### Crystals of three elements: density of states near the Fermi level, band gap and volume per atom

In this section we turn to 10 crystals of three elements, whose density of states near the Fermi level, band gap and volume per atom were calculated with PW91 using SIESTA 5.4.2 and are set out in the table below. The column of mean atomic masses is derived from the formulae and does not depend on the calculations.

```
crystal	structure	DOS within 0.2 eV of the Fermi level (states/eV per atom)	band gap (eV)	mean atomic mass (u)	volume per atom (Å³)
Al2NiCu	P4/mmm	0.2	0.0	44.05	12.7
CoNiGe2	Pmn2_1	0.4	0.0	65.72	13.6
Nb2AlCo	F-43m	1.2	0.0	67.93	15.6
NbRu6Mo	P4/mmm	1.1	0.0	99.41	14.6
NbAlC2	R-3m	0.2	0.0	35.98	10.7
RhIrO4	Cmmm	0.5	0.0	59.85	10.8
Cr2TeSe	P-3m1	0.4	0.0	77.64	21.7
HfTiC2	R-3m	0.1	0.0	62.59	11.5
LaIrSi3	I4mm	0.3	0.0	83.08	18.5
CoNiSn2	Pnnm	0.6	0.0	88.76	17.5
```

A tendency can be seen between the two properties, in that a higher mean atomic mass usually comes with a larger volume per atom. Compare NbRu6Mo and Cr2TeSe. Although the mean atomic mass of NbRu6Mo is higher (99.41 u against 77.64 u), its volume per atom (14.6 Å³) is smaller than the 21.7 Å³ of Cr2TeSe. Of the crystals listed, Cr2TeSe has the largest volume per atom, 21.7 Å³, and NbAlC2 the smallest, at 10.7 Å³.